### Band gap, mean nearest-neighbour distance and electron affinity of films that contain antimony

The following table gives calculated band gap, mean nearest-neighbour distance and electron affinity for 14 films that contain antimony. The calculations used PBE and were carried out with VASP 6.6.1.

```
crystal           crystal structure    film  band gap (eV)  mean nearest-neighbour distance (Å)  electron affinity (eV)
CoSbS(100)                   Pmn2_1   3.6 Å          0.245                                2.263                    4.54
Ba2AgSb(110)                Heusler  14.8 Å          0.263                                3.551                    2.68
In5Sb4As(100)                 I-4m2   7.0 Å          0.315                                2.815                    4.29
Ga5Sb2As2P(100)                Imm2   6.3 Å          0.343                                2.484                    4.58
CuSbS2(100)                    Pnma   9.2 Å          0.360                                2.356                    4.16
InSb(110)               zinc blende  14.1 Å          0.404                                2.861                    4.12
GaSb(110)               zinc blende  11.0 Å          0.421                                2.678                    4.08
In3SbP2(11-20)                 P3m1   6.6 Å          0.613                                2.616                    4.39
K2Sn2SbAs(11-20)               P3m1   4.3 Å          0.674                                2.930                    2.46
In3SbAs2(100)                  Imm2   8.9 Å          0.752                                2.697                    4.04
AlIn2Sb3(100)                 I-4m2   9.2 Å          0.768                                2.779                    3.86
InAlSb2(11-20)                  R3m   9.1 Å          0.859                                2.733                    3.88
BiSbTe2Se(010)                   Cm   4.2 Å          1.473                                2.739                    3.56
CsSbF6(11-20)                   R-3  12.2 Å          4.973                                2.075                    4.45
```

Ba2AgSb(110) shows the largest mean nearest-neighbour distance in the set, 3.551 Å, while CsSbF6(11-20) shows the smallest, 2.075 Å. Across the table, the electron affinity mostly falls as the mean nearest-neighbour distance rises, though not in every case.

In5Sb4As(100) and In3SbAs2(100) run against the tendency: with a mean nearest-neighbour distance of 2.815 Å against 2.697 Å, In5Sb4As(100) has the larger mean nearest-neighbour distance, whereas its electron affinity, 4.29 eV against 4.04 eV, is larger. A further exception concerns InSb(110) and InAlSb2(11-20). InSb(110) has the larger mean nearest-neighbour distance (2.861 Å against 2.733 Å), yet its electron affinity is larger (4.12 eV against 3.88 eV).